Values of mean nearest-neighbour distance and work function for films that contain copper

Here you'll find 12 films that contain copper. For each, the mean nearest-neighbour distance and work function were calculated with PBE in VASP.

```
crystal         crystal structure                     film  mean nearest-neighbour distance (Å)  work function (eV)
Cu3AuPt(001)                    –  13 Å, Au at the surface                                 2.62                5.03
Al7Cu(11-20)                 R-3m                    5.7 Å                                 2.67                4.20
Cu3Pd2(111)                     –  10 Å, Pd at the surface                                 2.56                5.21
CoCu2(0001)                 P-3m1                   12.7 Å                                 2.52                4.85
K2CuAs(010)                  Cmcm                   15.2 Å                                 2.81                2.62
TiZnNiCu(110)                P4mm                    6.5 Å                                 2.49                4.26
Cu2Rh(001)                 I4/mmm                   16.4 Å                                 2.58                4.52
CuAu4(001)                   C2/m                   17.5 Å                                 2.71                4.99
CoCu(100)                    C2/m                    8.2 Å                                 2.44                4.83
Al3NiCu(11-20)               P3m1                    8.2 Å                                 2.43                4.62
Ni2Cu(11-20)            CdI2 type                    5.0 Å                                 2.43                4.40
CuP2(001)                  P2_1/c                    3.5 Å                                 2.21                4.92
```

The mean nearest-neighbour distance doesn't follow the work function in any obvious pattern across this table. Among these, Cu3Pd2(111) has the largest work function (5.21 eV) and K2CuAs(010) has the smallest work function (2.62 eV).